**Computed elastic constant C13 and density for a set of crystals of space group R-3m that contain nitrogen**

For 8 crystals of space group R-3m that contain nitrogen, the elastic constant C13 and density were determined by calculation. The method was PET-OMAD-S and the code was UPET 0.3.1.

| crystal | C13 (GPa) | density (g/cm³) |
|---|---|---|
| Sr2NCl | 30.0 | 4.18 |
| Ba2N | 0.0 | 4.64 |
| Sc2AlIn2N5 | 92.6 | 6.21 |
| Y2ScInN4 | 87.9 | 6.27 |
| ScAl2BiN4 | 109.3 | 6.93 |
| ZnGeN2 | 80.6 | 7.28 |
| HfTi4N5 | 190.3 | 7.52 |
| Hf5SiN8 | 154.5 | 10.04 |

- In broad terms, the density tends to be higher where the elastic constant C13 is higher.
- Sc2AlIn2N5 and ZnGeN2 run counter to this tendency. The elastic constant C13 of Sc2AlIn2N5 (92.6 GPa) exceeds that of ZnGeN2 (80.6 GPa), whereas the density of Sc2AlIn2N5 (6.21 g/cm³) is lower than that of ZnGeN2 (7.28 g/cm³).
- Of the crystals considered, HfTi4N5 has the highest elastic constant C13, at 190.3 GPa, whereas Ba2N has the lowest, at 0.0 GPa.